**Summary: band gap, density and Young's modulus of crystals of three elements**

I calculated the band gap, density and Young's modulus of 16 crystals of three elements with PBEsol, using VASP, and the values are collected below.

| crystal | band gap (eV) | density (g/cm³) | Young's modulus (GPa) |
|---|---|---|---|
| K4HI3 (P4/mmm) | 3.1 | 2.8 | 16.3 |
| RbKF2 (P4/mmm) | 5.6 | 3.3 | 41.1 |
| Li3NbTe4 (P-43m) | 1.4 | 3.8 | 7.6 |
| KCdF3 (cubic perovskite) | 2.9 | 4.1 | 59.8 |
| Y2Se2S (P-6m2) | 0.8 | 4.2 | 42.7 |
| Al3InN4 (P-43m) | 2.5 | 4.5 | 245.8 |
| LiInSe (P4/mmm) | 0.0 | 4.5 | 37.4 |
| Zr3SnO8 (R-3) | 3.3 | 6.3 | 249.5 |
| MgCu3O4 (Pm-3m) | 0.0 | 6.3 | 173.1 |
| FeSeS (P2_12_12) | 0.4 | 6.4 | 275.1 |
| GaInN2 (Pmn2_1) | 0.4 | 6.6 | 193.9 |
| LuTlS2 (R-3m) | 1.0 | 7.7 | 78.8 |
| Hg5Te2Se3 (R3m) | 0.0 | 8.0 | 37.6 |
| HfNb2N3 (I4/mmm) | 0.0 | 10.4 | 351.4 |
| CoW2B2 (Immm) | 0.0 | 14.7 | 561.1 |
| AgIr2W (P4/mmm) | 0.0 | 18.6 | 287.3 |

At the top of the range in Young's modulus is CoW2B2 with 561.1 GPa, at the bottom Li3NbTe4 with 7.6 GPa. The density and the Young's modulus tend to go together: a higher density mostly comes with a higher Young's modulus. This does not hold for Hg5Te2Se3 and Al3InN4. With 8.0 g/cm³ against 4.5 g/cm³, Hg5Te2Se3 has the higher density, yet its Young's modulus is lower: 37.6 GPa against 245.8 GPa. I find a further exception in Zr3SnO8 and LuTlS2. For Zr3SnO8 I get a density of 6.3 g/cm³ and a Young's modulus of 249.5 GPa, whereas LuTlS2, with the higher density of 7.7 g/cm³, has a Young's modulus of 78.8 GPa, which is lower. The 3 crystals that contain potassium have a mean Young's modulus of 39.1 GPa, the others one of 195.5 GPa.